### Computed values of shear modulus, elastic constant C11 and minimum optical phonon frequency in crystals of space group P-3m1

The table lists shear modulus, elastic constant C11 and minimum optical phonon frequency for 15 crystals of space group P-3m1. All values were calculated with SevenNet-l3i5 in SevenNet.

```
crystal      shear modulus (GPa)  C11 (GPa)  min. optical phonon at Γ (cm⁻¹)
Zr3HfTi2N6                 124.8        413                            77.81
Hf3Mo3Si2C4                 90.0        322                            50.59
Al2Ni9Ge                    76.0        321                            95.84
Al2Pt9Ge                    62.0        307                           -44.21
Sr3ZrTi2O9                  90.1        278                           -70.27
CaAl2C2                     89.9        270                           196.80
Al2SnC2                     27.0        239                          -148.51
FeCo2Si6                    23.3        224                            58.59
LuGa2BiO6                   59.0        218                            55.95
Al2SnPbO6                   41.6        162                            49.09
Ba2SrO3                     39.5        122                            55.30
La2ScIn9                    13.2         66                            33.67
Eu3Te2S                     21.1         57                            52.12
Cs4PtRhF12                   6.6         35                            29.64
Rb2ZnPtCl6                   4.6         26                            24.58
```

The elastic constant C11 ranges from 26 GPa for Rb2ZnPtCl6 to 413 GPa for Zr3HfTi2N6. Sorting by elastic constant C11 gives a rough picture of the shear modulus. Crystals with a higher elastic constant C11 mostly also have a higher shear modulus. Compare Al2Ni9Ge with Sr3ZrTi2O9. The elastic constant C11 is 321 GPa for Al2Ni9Ge and 278 GPa for Sr3ZrTi2O9, so it is higher for Al2Ni9Ge. The shear modulus is 76.0 GPa for Al2Ni9Ge and 90.1 GPa for Sr3ZrTi2O9, which is lower for Al2Ni9Ge. Another exception is Al2Pt9Ge compared with CaAl2C2. Al2Pt9Ge has the higher elastic constant C11, at 307 GPa against 270 GPa. Its shear modulus is nonetheless lower, at 62.0 GPa against 89.9 GPa. The phonon table lists imaginary frequencies as negative numbers. Where such a value appears, the structure is not stable as given.